# Calculated bulk modulus, elastic constant C44 and minimum optical phonon frequency of crystals of space group R-3m

The bulk modulus, elastic constant C44 and minimum optical phonon frequency given below for 12 crystals of space group R-3m were obtained from PBEsol calculations performed with VASP. We note that the mean atomic mass follows from the composition and was not computed.

```json
[
  {"crystal": "SnPb4Se3S2", "bulk modulus (GPa)": 56.26, "mean atomic mass (u)": 124.85, "C44 (GPa)": 50, "min. optical phonon at Γ (cm⁻¹)": 34.0},
  {"crystal": "ScInCu2O4", "bulk modulus (GPa)": 141.42, "mean atomic mass (u)": 43.86, "C44 (GPa)": 18, "min. optical phonon at Γ (cm⁻¹)": 44.5},
  {"crystal": "P", "bulk modulus (GPa)": 67.60, "mean atomic mass (u)": 30.97, "C44 (GPa)": 101, "min. optical phonon at Γ (cm⁻¹)": 253.6},
  {"crystal": "Zn3CdO4", "bulk modulus (GPa)": 174.70, "mean atomic mass (u)": 46.57, "C44 (GPa)": 58, "min. optical phonon at Γ (cm⁻¹)": 79.5},
  {"crystal": "Li2GaNi3", "bulk modulus (GPa)": 106.94, "mean atomic mass (u)": 43.28, "C44 (GPa)": 47, "min. optical phonon at Γ (cm⁻¹)": 100.0},
  {"crystal": "Ta2Mo3", "bulk modulus (GPa)": 253.95, "mean atomic mass (u)": 129.95, "C44 (GPa)": 120, "min. optical phonon at Γ (cm⁻¹)": 154.7},
  {"crystal": "KScTe2", "bulk modulus (GPa)": 33.04, "mean atomic mass (u)": 84.81, "C44 (GPa)": 22, "min. optical phonon at Γ (cm⁻¹)": 92.8},
  {"crystal": "KAuF6", "bulk modulus (GPa)": 17.47, "mean atomic mass (u)": 43.76, "C44 (GPa)": 6, "min. optical phonon at Γ (cm⁻¹)": -47.7},
  {"crystal": "ZnPbSe2", "bulk modulus (GPa)": 66.44, "mean atomic mass (u)": 107.63, "C44 (GPa)": 30, "min. optical phonon at Γ (cm⁻¹)": 33.6},
  {"crystal": "K4HgP2", "bulk modulus (GPa)": 18.02, "mean atomic mass (u)": 59.85, "C44 (GPa)": 6, "min. optical phonon at Γ (cm⁻¹)": 52.2},
  {"crystal": "Mg5Zn2O7", "bulk modulus (GPa)": 167.80, "mean atomic mass (u)": 26.02, "C44 (GPa)": 85, "min. optical phonon at Γ (cm⁻¹)": 78.6},
  {"crystal": "GaAs", "bulk modulus (GPa)": 64.20, "mean atomic mass (u)": 72.32, "C44 (GPa)": 36, "min. optical phonon at Γ (cm⁻¹)": 50.4}
]
```

A mean elastic constant C44 of 11 GPa is found for the 3 crystals that contain potassium, and a mean of 61 GPa for all others. There is a broad tendency for the bulk modulus to increase with the elastic constant C44: entries with a higher elastic constant C44 mostly show a higher bulk modulus. A comparison of SnPb4Se3S2 and ScInCu2O4 runs against this tendency. SnPb4Se3S2 has the higher elastic constant C44 of the two (50 GPa against 18 GPa), while its bulk modulus (56.26 GPa) is lower than that of ScInCu2O4 (141.42 GPa). Any negative phonon frequency in the table should be read as an imaginary one, indicating that the structure is not stable as given.